The net spin moment per atom and density of states near the Fermi level in this table belong to 9 crystals that contain titanium and result from calculations with LDA (VWN) in FLEUR. You start from structures that were already relaxed with PBE.

```
crystal       structure  net moment per atom (μB)  DOS within 0.2 eV of the Fermi level (states/eV per atom)
TiCo2       cubic Laves                      0.00                                                        1.5
ZrTi2TaVN5         Imm2                      0.05                                                        0.6
Ti2MnFe          P4/mmm                      0.07                                                        0.8
KTiS2              R-3m                      0.08                                                        0.8
TiCo4W            F-43m                      0.13                                                        1.7
CaTiBePb2        P4/nmm                      0.20                                                        0.8
TiNbCoRu           P4mm                      0.27                                                        1.1
TiAlCoMo          F-43m                      0.58                                                        1.4
TiMnCo2         Heusler                      1.23                                                        0.5
```

If you sort by net spin moment per atom, the densities of states near the Fermi level come out with no clear pattern. If you average the density of states near the Fermi level over the 5 crystals that contain cobalt, you get 1.2 states/eV per atom. For the remaining crystals you get 0.8 states/eV per atom. The density of states near the Fermi level ranges from 0.5 states/eV per atom for TiMnCo2 up to 1.7 states/eV per atom for TiCo4W.